# Calculated gap between filled and empty levels and maximum atomic spin moment of point defects in crystals that contain silicon

For each of 6 point defects in crystals that contain silicon, the workflow calculated the gap between filled and empty levels and maximum atomic spin moment with PBE, using CP2K. The results are collected in the following table. The geometries entering the workflow had already been relaxed using PBEsol, not the method of the property calculations.

| crystal | crystal structure | defect | gap between filled and empty levels (eV) | max. spin moment of an atom (μB) |
|---|---|---|---|---|
| Tl2SiF6 | Fm-3m | Zn-doped, cell of 36 atoms | 0.82 | 0.929 |
| TiSiO4 | F-43m | Sb-doped, cell of 24 atoms | 0.81 | 0.497 |
| Si3Ge3N8 | P-6 | 6.25% C | 0.77 | 0.878 |
| Si4SnC5 | P3m1 | C interstitial, cell of 31 atoms | 0.26 | 0.795 |
| SiSnSe2S2 | C2 | Bi-doped, +3% biaxial strain in the (001) plane, cell of 30 atoms | 0.18 | 0.267 |
| Ti2Pt2SiGe | P-4m2 | Ti vacancy (site 1 of 2), −0.75% biaxial strain in the (001) plane, cell of 47 atoms | 0.00 | 0.134 |

For most pairs of crystals in the table, the one whose maximum atomic spin moment is larger also has the larger gap between filled and empty levels. One exception is Si3Ge3N8 with 6.25% C compared with Sb-doped TiSiO4. Although the maximum atomic spin moment of Si3Ge3N8 with 6.25% C is larger, at 0.878 μB against 0.497 μB, its gap between filled and empty levels of 0.77 eV is smaller than the 0.81 eV of Sb-doped TiSiO4. The largest maximum atomic spin moment in this set belongs to Zn-doped Tl2SiF6 (0.929 μB), and the smallest maximum atomic spin moment belongs to the Ti vacancy in Ti2Pt2SiGe (0.134 μB).